## Computed surface energy, mean nearest-neighbour distance and band gap for films that contain cadmium

Listed below are 17 films that contain cadmium together with their surface energy, mean nearest-neighbour distance and band gap. These values were obtained from calculations with PBEsol performed in VASP.

| crystal | crystal structure | film | surface energy (J/m²) | mean nearest-neighbour distance (Å) | band gap (eV) |
|---|---|---|---|---|---|
| CaCd(110) | CsCl type | 13.3 Å | 0.704 | 3.207 | 0.0 |
| SrCd2Sb2(11-20) | P-3m1 | 7.1 Å | 0.555 | 2.922 | 0.4 |
| CdAuSn8(010) | C222 | 17.7 Å | 0.489 | 2.855 | 0.0 |
| LiCdAg2(110) | Heusler | 9.1 Å | 0.864 | 2.771 | 0.0 |
| La2CdPd4Pb(10-10) | P-3m1 | 8.1 Å | 1.323 | 2.764 | 0.0 |
| MgZnCdTe3(10-10) | P6_3mc | 3.9 Å | 0.252 | 2.654 | 2.0 |
| Cd2TeSe(100) | P4/nmm | 8.3 Å | 0.178 | 2.629 | 0.9 |
| Ga4CdSb4S(11-20) | R3m | 6.4 Å | 0.532 | 2.557 | 0.3 |
| Cd5SeS4(11-20) | R3m | 6.2 Å | 0.430 | 2.487 | 1.7 |
| CdSnP2(11-20) | P3m1 | 6.2 Å | 0.543 | 2.477 | 0.1 |
| MgCdSeS(11-20) | R3m | 8.3 Å | 0.436 | 2.463 | 2.1 |
| Zn4CdSe5(100) | I-4m2 | 4.0 Å | 0.323 | 2.388 | 2.1 |
| Zn2Cd3Se2S3(11-20) | R3m | 6.1 Å | 0.440 | 2.380 | 1.8 |
| Zn3Cd2Se2S3(11-20) | R3m | 4.0 Å | 0.326 | 2.311 | 2.5 |
| MgCd2O3(11-20) | P3m1 | 3.4 Å | 0.766 | 1.968 | 1.8 |
| MgZnCdO3(100) | Imm2 | 6.7 Å | 1.071 | 1.956 | 1.1 |
| TaVCdO6(010) | Cm | 3.7 Å | 0.688 | 1.824 | 2.7 |

On the whole, the mean nearest-neighbour distance decreased as the band gap increased, so that crystals with a larger band gap mostly had a smaller mean nearest-neighbour distance. An exception to this tendency was MgCdSeS(11-20): its band gap was larger than that of MgZnCdO3(100) (2.1 eV against 1.1 eV), yet its mean nearest-neighbour distance was larger (2.463 Å against 1.956 Å).

Another exception involved MgZnCdTe3(10-10) and CdSnP2(11-20). Although MgZnCdTe3(10-10) had the larger band gap, at 2.0 eV against 0.1 eV for CdSnP2(11-20), its mean nearest-neighbour distance of 2.654 Å was larger than the 2.477 Å found for CdSnP2(11-20). Among the crystals in the table, 6 contain selenium. Their mean band gap was 1.9 eV, while that of the others was 0.8 eV.